Net spin moment per atom and degree of spin polarisation near the Fermi level calculated for crystals that contain phosphorus

For 16 crystals that contain phosphorus, the net spin moment per atom and degree of spin polarisation near the Fermi level were calculated with PBEsol using VASP, and the results are collected in the table. All structures used here had first been relaxed with PBE. No calculation was needed for the mean atomic mass, which followed from the formula.

```
crystal     structure  net moment per atom (μB)  degree of spin polarisation (%)  mean atomic mass (u)
Mn3Pt3SbP2        P-6                      1.22                                3                 103.8
Fe2BiP          P-6m2                      0.53                               68                  87.9
MnCdPI           P3m1                      0.99                               21                  81.3
Rb4CuPBr3       P-6m2                      0.01                                9                  75.1
Mn3Ni3BiP2        P-6                      0.95                               13                  68.0
MnNiPI           P3m1                      0.76                               53                  67.9
CsMn2P2        I4/mmm                      0.73                               68                  60.9
Mn3Ni3SbP2        P-6                      0.80                               42                  58.3
CrSbPO         P4/nmm                      0.52                                4                  55.2
Mn3Ni3AsP2        P-6                      0.80                               46                  53.1
Mn3Ni3GeP2        P-6                      0.86                               66                  52.8
MnCoP           P-62m                      1.00                               40                  48.3
VMnP           P4/nmm                      0.34                               28                  45.6
MnP              Pnma                      0.69                               46                  43.0
Mn2AlP           P2_1                      0.50                               28                  42.0
MnPC             Pmm2                      0.94                               39                  32.6
```

For Mn3Ni3AsP2 46 %, Mn3Ni3SbP2 42 %, Mn3Ni3BiP2 13 %, which differed only in one element taken from further down the same group, the degree of spin polarisation near the Fermi level fell at each step. The degree of spin polarisation near the Fermi level did not follow the mean atomic mass in any clear way across these crystals. The 3 crystals that contain antimony had a mean degree of spin polarisation near the Fermi level of 16 %, against 40 % for the remaining crystals.